## Formation energy, volume per atom and band gap for a set of crystals of space group C2/m that contain sulfur

The calculations used PBE+D3(BJ) in VASP and cover 7 crystals of space group C2/m that contain sulfur. For each, the table gives the formation energy, volume per atom and band gap.

| crystal | formation energy (eV/atom) | volume per atom (Å³) | band gap (eV) |
|---|---|---|---|
| Hg3Bi2S2Cl8 | -0.83 | 26.8 | 2.95 |
| Cd3Bi2S2Cl8 | -0.97 | 26.1 | 2.74 |
| Zn3Bi2S2Cl8 | -0.97 | 23.8 | 2.69 |
| Bi2S3 | -0.43 | 26.0 | 1.12 |
| Pt2Se3S | -0.39 | 19.3 | 0.00 |
| TiTaTe2S2 | -0.89 | 22.4 | 0.00 |
| Ta2PdSe4S2 | -0.75 | 20.6 | 0.00 |

Along Zn3Bi2S2Cl8 2.69 eV, Cd3Bi2S2Cl8 2.74 eV, Hg3Bi2S2Cl8 2.95 eV, where only one element changes down a group, each step raises the band gap. On the whole, the volume per atom and the band gap rise together, with a larger volume per atom mostly matching a larger band gap. The tendency does not hold for Bi2S3 and Zn3Bi2S2Cl8. Although Bi2S3 has a larger volume per atom, 26.0 Å³ compared with 23.8 Å³, its band gap of 1.12 eV is smaller than the 2.69 eV of Zn3Bi2S2Cl8. Averaged over the 3 crystals that contain chlorine, the band gap is 2.79 eV, against 0.28 eV for the rest. Calculated band gaps at the PBE+D3(BJ) level are usually smaller than measured band gaps.